Crystals of space group C2/m, volume per atom, net spin moment per atom and formation energy

For 12 crystals of space group C2/m, we calculated the volume per atom, net spin moment per atom and formation energy with PBE+U, using VASP 6.6.1. The results are collected in the following table. Unlike the other columns, the mean atomic mass is simply worked out from the formula. Whether all of these crystals can be made is not something these calculations answer. A few of them are known only on paper.

| crystal | volume per atom (Å³) | mean atomic mass (u) | net moment per atom (μB) | formation energy (eV/atom) |
|---|---|---|---|---|
| GdMoClO4 | 18.27 | 50 | 1.000 | -2.73 |
| SrMn2Cr2O8 | 10.93 | 33 | 0.923 | -2.26 |
| K2Mn8O17 | 12.85 | 29 | 0.889 | -1.76 |
| LiMnSn2F11 | 14.16 | 34 | 0.333 | -2.89 |
| K2V8O17 | 13.35 | 28 | 0.296 | -2.45 |
| Cs2LiFe3F12 | 16.24 | 37 | 0.278 | -2.87 |
| V2Cr2Cu2O11 | 12.15 | 30 | 0.118 | -1.72 |
| MnZn2Cr3O8 | 10.94 | 34 | 0.071 | -2.19 |
| SrZrV2O8 | 16.23 | 34 | 0.000 | -3.02 |
| TaNbCo2O8 | 11.93 | 43 | 0.000 | -2.31 |
| TiV2AgF11 | 13.88 | 31 | 0.000 | -3.05 |
| Na2Nb4Fe2O13 | 14.24 | 35 | 0.000 | -2.64 |

Crystals with a higher formation energy mostly have a smaller volume per atom. This does not hold for GdMoClO4 and TiV2AgF11. The formation energy of GdMoClO4 is higher (-2.73 eV/atom against -3.05 eV/atom), but its volume per atom of 18.27 Å³ is larger than the 13.88 Å³ of TiV2AgF11.